Band gaps in a set of crystals of space group P6_3/mmc

The table below gives the band gaps of 9 crystals of space group P6_3/mmc, calculated with SCAN in GPAW. Structural relaxation was carried out separately, with PBE+D3(BJ), before the present calculations were run. The mean atomic mass is not a calculated result but follows directly from the chemical formula.

| crystal | band gap (eV) | mean atomic mass (u) |
|---|---|---|
| NbSe2 | 0.000 | 83.62 |
| ZrSe2 | 0.000 | 83.06 |
| WS2 | 1.018 | 82.65 |
| TaS2 | 0.000 | 81.69 |
| HfSe2 | 0.000 | 112.14 |
| MoSe2 | 0.856 | 84.63 |
| GaSe | 1.260 | 74.35 |
| WSe2 | 1.026 | 113.93 |
| MoS2 | 0.869 | 53.36 |

Within this set, knowing the band gap of a crystal says little about its mean atomic mass.